The table lists longitudinal speed of sound, mean nearest-neighbour distance, transverse speed of sound and density for 21 crystals that contain cobalt. All values were calculated with MACE-MPA-0 in MACE 0.3.16.

```
crystal                longitudinal speed of sound (km/s)  mean nearest-neighbour distance (Å)  transverse speed of sound (km/s)  density (g/cm³)
Zn3CoF8 (C2/m)                                      5.696                                2.062                              2.89             4.58
CoNiB (Fmmm)                                        6.863                                2.121                              3.63             8.19
CoNiIrSi6 (Imm2)                                    6.044                                2.342                              2.68             6.32
Co3PdSiGe (Pmma)                                    5.663                                2.379                              2.76             8.63
Al3CoNi (Imm2)                                      6.267                                2.397                              3.29             5.00
CoPt5Si2Ge (Pm)                                     4.086                                2.400                              1.72            14.76
Nb2CoSi2 (Immm)                                     7.374                                2.418                              4.30             7.04
ZnAlCo (half-Heusler)                               5.032                                2.447                              2.07             5.57
Co4Rh (Immm)                                        6.067                                2.454                              3.33             9.54
ThCo2Si2 (I4/mmm)                                   5.471                                2.476                              3.06             8.64
CoCu (P4/mmm)                                       5.368                                2.481                              2.80             8.88
TaNb2AlCo8 (Cm)                                     5.917                                2.481                              2.95             9.64
Mn3CoIr2Ge6 (Cmmm)                                  5.029                                2.484                              2.79             9.28
Fe4Co3Pt (Cmmm)                                     5.594                                2.495                              2.79            10.02
MnFeCoNi (P2/m)                                     5.642                                2.505                              3.29             8.45
FeCo3 (Cu3Au type)                                  4.949                                2.519                              2.35             8.54
Mn2Fe2CoNiPt2 (Pm)                                  4.433                                2.529                              2.41            11.65
Fe3CoNiPt (Amm2)                                    5.034                                2.548                              2.56            10.70
Co2WMo (Cmmm)                                       5.724                                2.632                              2.84            12.68
CoRu7 (P4/mmm)                                      6.888                                2.660                              4.03            11.66
Cs4MnCoS4 (I222)                                    2.663                                2.780                              1.36             3.87
```

The transverse speed of sound ranges from 1.36 km/s for Cs4MnCoS4 to 4.30 km/s for Nb2CoSi2. As a rule, where the longitudinal speed of sound is higher, the transverse speed of sound is higher too. Against the trend, CoNiIrSi6 has a higher longitudinal speed of sound than ThCo2Si2, 6.044 km/s against 5.471 km/s, and a transverse speed of sound that is lower, 2.68 km/s against 3.06 km/s.

Not all of these crystals need be possible to make, and such calculations do not settle it. Some exist only on paper.